Computed density, effective electron mass and mean nearest-neighbour distance of crystals that contain oxygen

This entry records density, effective electron mass and mean nearest-neighbour distance of 11 crystals that contain oxygen. The values were calculated with r2SCAN, using VASP.

| crystal | density (g/cm³) | electron mass (mₑ) | mean nearest-neighbour distance (Å) |
|---|---|---|---|
| SrTi2SnO6 (Amm2) | 5.35 | 0.867 | 1.98 |
| CaZr2PbO6 (Pmm2) | 6.06 | 0.861 | 2.11 |
| Ba3Pb2O7 (I4/mmm) | 7.61 | 0.336 | 2.30 |
| LaLuMgO4 (Aem2) | 7.44 | 1.240 | 2.07 |
| LaLuAl2O6 (P2_1/c) | 5.98 | 1.457 | 1.86 |
| Si3GeN4O2 (P1) | 3.30 | 0.493 | 1.68 |
| ZrGeO4 (P-42_1m) | 5.70 | 0.806 | 1.93 |
| K2Zn6O7 (P4_2/mnm) | 4.94 | 0.269 | 2.04 |
| Y2Ge2O7 (C2/m) | 4.65 | 0.454 | 1.84 |
| Mg2HfTiO6 (Fm-3m) | 5.10 | 0.322 | 2.09 |
| LuScSiGeO7 (P1) | 5.22 | 0.506 | 1.76 |

Where the density was higher, the mean nearest-neighbour distance was mostly larger too. LaLuAl2O6 and Mg2HfTiO6 did not fit the tendency. LaLuAl2O6 had the higher density, 5.98 g/cm³ against 5.10 g/cm³, and still the smaller mean nearest-neighbour distance, 1.86 Å against 2.09 Å.

Crystals that contain germanium, 4 in all, averaged 4.72 g/cm³ in density, against 6.07 g/cm³ for the remaining ones. The density ranged from 3.30 g/cm³ for Si3GeN4O2 to 7.61 g/cm³ for Ba3Pb2O7.